# Elastic constant C12 and elastic constant C11 computed for crystals that contain tantalum

Listed below are the elastic constant C12 and elastic constant C11 of 11 crystals that contain tantalum. All values were calculated with PBEsol using the unnamed code.

| crystal | structure | C12 (GPa) | C11 (GPa) |
|---|---|---|---|
| TaAlC2 | P4/mmm | 176.19 | 533 |
| Ta3Ir | Pm-3n | 131.08 | 524 |
| TaPt2Mo5 | P-4m2 | 167.74 | 521 |
| Ta3NbN2 | P3m1 | 128.65 | 457 |
| Ta3Pd | Pm-3n | 120.98 | 429 |
| TaSiC2 | R3m | 122.90 | 401 |
| Ta4NbP5 | P-6m2 | 124.31 | 301 |
| Ti7TaC4 | R3m | 100.91 | 280 |
| TiTaMo | P3m1 | 178.57 | 269 |
| Ta2ZnMo | Heusler | 195.65 | 230 |
| Li7TaO6 | R3 | 61.46 | 164 |

The highest elastic constant C11 in the table is found for TaAlC2 (533 GPa), the lowest for Li7TaO6 (164 GPa). Sorting by the elastic constant C12 does not bring the elastic constant C11 into any recognisable order. TaAlC2 and TiTaMo have nearly the same elastic constant C12 (176.19 GPa and 178.57 GPa), but their elastic constant C11 differs clearly (533 GPa and 269 GPa).